# Crystals of space group P3m1: mean nearest-neighbour distance, elastic constant C12 and elastic constant C33

Listed: mean nearest-neighbour distance, elastic constant C12 and elastic constant C33 of 12 crystals of space group P3m1. All values were calculated with PET-OMat-S in UPET.

<table>
<tr><th>crystal</th><th>mean nearest-neighbour distance (Å)</th><th>C12 (GPa)</th><th>C33 (GPa)</th></tr>
<tr><td>CdPbSe2</td><td>2.764</td><td>24.9</td><td>49.65</td></tr>
<tr><td>SiPb3Se</td><td>2.885</td><td>25.4</td><td>31.59</td></tr>
<tr><td>Si3Ge5Pb3C</td><td>2.432</td><td>29.2</td><td>95.93</td></tr>
<tr><td>Zn5HgTeSe5</td><td>2.517</td><td>35.9</td><td>96.91</td></tr>
<tr><td>MgZnSe2</td><td>2.513</td><td>37.8</td><td>89.00</td></tr>
<tr><td>CoNiPCl</td><td>2.212</td><td>41.0</td><td>200.15</td></tr>
<tr><td>In3BSbP3</td><td>2.452</td><td>54.2</td><td>135.01</td></tr>
<tr><td>Hf8Al2C3N3</td><td>2.356</td><td>94.9</td><td>314.35</td></tr>
<tr><td>TaSi2Ge2C</td><td>2.188</td><td>98.1</td><td>227.75</td></tr>
<tr><td>AgGaS2</td><td>2.469</td><td>136.2</td><td>158.77</td></tr>
<tr><td>TiMoCN</td><td>2.155</td><td>147.4</td><td>646.90</td></tr>
<tr><td>NbCrW2N4</td><td>2.149</td><td>189.8</td><td>665.97</td></tr>
</table>

The elastic constant C33 and the mean nearest-neighbour distance tend to move in opposite directions. An exception is AgGaS2: its elastic constant C33 is higher than that of Si3Ge5Pb3C (158.77 GPa against 95.93 GPa), yet its mean nearest-neighbour distance is larger (2.469 Å against 2.432 Å). The largest mean nearest-neighbour distance in the table is found for SiPb3Se (2.885 Å), the smallest for NbCrW2N4 (2.149 Å).